The table lists change in volume per atom, maximum gap near the Fermi level and distance to the site's neighbours for 10 point defects in crystals that contain oxygen, calculated with PBEsol in Quantum ESPRESSO.

| crystal | crystal structure | defect | change in volume (%) | max. gap near the Fermi level (eV) | mean distance to neighbours (Å) |
|---|---|---|---|---|---|
| Sr2In2O5 | Ima2 | 5% P | 2.9 | 0.228 | 2.488 |
| SnO2 | P4_2/mnm | Ge-doped, cell of 24 atoms | 6.8 | 1.082 | 2.315 |
| NaScO2 | I4_1/amd | Zr-doped, cell of 32 atoms | 0.9 | 3.462 | 2.154 |
| MgCd3O4 | Amm2 | Sb-doped, cell of 32 atoms | 1.3 | 0.891 | 2.118 |
| HfGe2SnO8 | I-4 | 6.25% F | 3.3 | 1.912 | 2.067 |
| Ga3PO7 | R3m | Cl-doped, cell of 33 atoms | 5.3 | 2.709 | 2.059 |
| Li2ZrMoO6 | R3 | V-doped, cell of 40 atoms | −1.5 | 3.027 | 1.900 |
| AlGaO3 | P2_1 | 16.7% N | 3.6 | 2.448 | 1.891 |
| CsHSO4 | P2_1/c | F-doped, cell of 28 atoms | 3.6 | 3.339 | 1.712 |
| SiO2 | C2 | 6.25% N | 1.4 | 4.215 | 1.681 |

The largest maximum gap near the Fermi level belongs to SiO2 with 6.25% N (4.215 eV), the smallest to Sr2In2O5 with 5% P (0.228 eV). By and large, the crystals with the larger maximum gap near the Fermi level are those with the smaller distance to the site's neighbours. Against this tendency, the maximum gap near the Fermi level of Zr-doped NaScO2 exceeds that of AlGaO3 with 16.7% N (3.462 eV against 2.448 eV), while its distance to the site's neighbours is larger: 2.154 Å against 1.891 Å.